# Young's modulus, volume per atom and effective electron mass of crystals of three elements

We used VASP 6.6.1 with HSE06 to calculate the Young's modulus, volume per atom and effective electron mass of 13 crystals of three elements, and the table summarizes what came out.

```
crystal                     Young's modulus (GPa)  volume per atom (Å³)  electron mass (mₑ)
Be4SO3 (P-43m)                             296.91                 8.524               0.444
LaAlO3 (R-3c)                              260.26                10.834               0.611
KTaO3 (cubic perovskite)                   340.32                12.685               0.401
CuScO2 (R-3m)                              132.08                12.873               0.680
NbRuP (half-Heusler)                       227.20                16.109               0.284
TaIrSn (half-Heusler)                      234.76                19.614               0.294
HfIrSb (half-Heusler)                      219.77                20.531               0.300
ZrIrSb (half-Heusler)                      213.87                20.850               0.403
MgZnS2 (P3m1)                               68.35                21.304               0.222
ScCuS2 (R-3m)                               39.23                21.985               0.696
GaInP2 (P3m1)                              110.59                22.920               0.186
AlCuTe2 (I-42d)                             66.81                27.700               0.142
CsPbBr3 (cubic perovskite)                  22.51                42.389               0.220
```

At one end of the range sits KTaO3, whose Young's modulus is 340.32 GPa, and at the other end sits CsPbBr3, with 22.51 GPa. There is a general tendency for the volume per atom to be smaller where the Young's modulus is higher. A counterexample is TaIrSn, whose Young's modulus (234.76 GPa) is higher than that of CuScO2 (132.08 GPa) but whose volume per atom (19.614 Å³) is larger than the value for CuScO2 (12.873 Å³). The 4 crystals that contain oxygen have a mean Young's modulus of 257.39 GPa, compared with 133.68 GPa for the others.